## Volume per atom and density computed for crystals that contain yttrium

For 11 crystals that contain yttrium, the volume per atom and density given below were obtained from PBE calculations performed with VASP 6.6.1. The mean atomic mass listed in the table follows from the composition and requires no calculation.

```
crystal           volume per atom (Å³)  density (g/cm³)  mean atomic mass (u)
YCuO2 (R-3m)                      15.6              4.9                    46
Li4Y3GaSe8 (R3m)                  28.4              3.6                    62
YBi2IO4 (P4/mmm)                  18.9              7.7                    87
LuY2N3 (Immm)                     14.4              7.6                    66
YScAlN3 (P2_1)                    13.9              4.0                    34
YAl2BiO6 (I-42m)                  10.7              7.0                    45
YMn6Ge6 (P6/mmm)                  14.5              7.5                    66
La3YO6 (P3m1)                     15.9              6.3                    60
Y3GaIn2N6 (P4mm)                  13.6              6.6                    54
YSc5N6 (P2/m)                     12.1              4.6                    33
BaYO3 (Imma)                      17.1              5.3                    55
```

The volume per atom ranges from 10.7 Å³ for YAl2BiO6 to 28.4 Å³ for Li4Y3GaSe8. Crystals with a larger volume per atom tend to have a higher mean atomic mass as well. Not all crystals follow this pattern. The volume per atom is larger for BaYO3 (17.1 Å³) than for LuY2N3 (14.4 Å³), whereas the mean atomic mass of BaYO3 (55 u) is lower than that of LuY2N3 (66 u). Another departure concerns La3YO6, whose volume per atom of 15.9 Å³ exceeds the 14.5 Å³ of YMn6Ge6, while its mean atomic mass of 60 u is lower than the 66 u obtained for YMn6Ge6.